Computed electron affinity and band gap of films that contain lead

The following data cover 10 films that contain lead. For each, the table gives the electron affinity and band gap, calculated with LDA in Quantum ESPRESSO 7.5. All structures were first relaxed with PBEsol. Only then were the listed properties calculated, with a different method.

```
crystal	crystal structure	film	electron affinity (eV)	band gap (eV)
PbF2(111)	fluorite	13.6 Å	2.76	4.1
PbS(001)	rock salt	5.9 Å	3.15	1.5
ZnPbS2(010)	Cm	3.7 Å	3.32	2.4
BaSn2PbS4(010)	–	12 Å, Pb at the surface	3.50	1.7
Pb3TeSeS(110)	I4mm	9.3 Å	4.04	0.6
Pb2TeS(11-20)	P3m1	8.6 Å	4.14	0.6
Sn2PbTe3(001)	–	10 Å, Sn at the surface	4.25	0.3
PbTe(110)	rock salt	18.2 Å	4.33	0.6
CdPbTe2(11-20)	R-3m	8.8 Å	4.49	0.4
RuPbO4(100)	P-42_1m	4.7 Å	5.47	0.2
```

- As a rule, crystals with a larger band gap have a smaller electron affinity, though the tendency is not strict.
- ZnPbS2(010) and PbS(001) show an exception. The band gap is larger for ZnPbS2(010) (2.4 eV, against 1.5 eV for PbS(001)), yet the electron affinity of ZnPbS2(010) is larger: 3.32 eV against 3.15 eV.
- The electron affinity ranges from 2.76 eV for PbF2(111) to 5.47 eV for RuPbO4(100).